### Computed minimum direct gap and ionisation energy of films with (001) faces that contain silicon

For 11 films with (001) faces that contain silicon, we calculated the minimum direct gap and ionisation energy with HSE06 in VASP, and the results are collected below. For the structures, we used geometries relaxed with PBE.

| crystal | crystal structure | film | minimum direct gap (eV) | ionisation energy (eV) |
|---|---|---|---|---|
| SiO2(001) | P4_12_12 | 7.1 Å | 5.3 | 9.3 |
| Si2Sn3O10(001) | – | 8 Å, Si at the surface | 2.1 | 9.0 |
| ZrSiO4(001) | I4_1/a | 13.3 Å | 5.8 | 8.6 |
| SiGeO4(001) | P2_1/c | 9.4 Å | 4.4 | 8.5 |
| Si2GeO6(001) | – | 8 Å, Ge at the surface | 2.9 | 7.6 |
| Si2GeN4(001) | P2_1/m | 13.6 Å | 2.7 | 6.6 |
| Si(001) | diamond | 4.1 Å, H-capped | 3.4 | 6.2 |
| Si2SnO6(001) | – | 8 Å, Sn at the surface | 1.6 | 5.8 |
| Si3Ge(001) | Cmcm | 7.8 Å, H-capped | 1.9 | 5.1 |
| Ru2SiGe(001) | P2_1 | 9.7 Å | 0.6 | 4.9 |
| HfSi2O6(001) | – | 8 Å, Hf at the surface | 2.1 | 3.6 |

The minimum direct gap ranges from 0.6 eV for Ru2SiGe(001) up to 5.8 eV for ZrSiO4(001). Broadly speaking, crystals whose ionisation energy is higher mostly have a larger minimum direct gap too. This does not hold for Si2Sn3O10(001) and Si(001). The ionisation energy of Si2Sn3O10(001) is higher (9.0 eV against 6.2 eV), but its minimum direct gap of 2.1 eV is smaller than the 3.4 eV of Si(001).